### Computed distance to the site's neighbours and change in volume per atom of arsenic-doped crystals

The table lists the distance to the site's neighbours and change in volume per atom of 7 arsenic-doped crystals, which we calculate with LDA in VASP.

| crystal | crystal structure | defect | mean distance to neighbours (Å) | change in volume (%) |
|---|---|---|---|---|
| TlSe | I4/mcm | As-doped, cell of 32 atoms | 2.6726 | -1.7 |
| SiSn | P3m1 | As-doped, cell of 24 atoms | 2.5298 | -1.5 |
| Sn2SeS3 | P3m1 | As-doped, cell of 24 atoms | 2.7065 | -0.4 |
| Si2Ge2Sn | R3m | As-doped, cell of 30 atoms | 2.5906 | 0.9 |
| ZnS | R3m | As-doped, cell of 24 atoms | 2.3646 | 1.1 |
| SiGe7 | P3m1 | As-doped, cell of 32 atoms | 2.5085 | 1.1 |
| Si4SnC5 | R3m | As-doped, cell of 40 atoms | 2.2589 | 3.5 |

A larger distance to the site's neighbours tends to go with a smaller change in volume per atom in this set. An exception is As-doped Sn2SeS3, whose distance to the site's neighbours of 2.7065 Å is larger than that of As-doped TlSe (2.6726 Å), while its change in volume per atom, -0.4 %, is larger than that of As-doped TlSe, -1.7 %.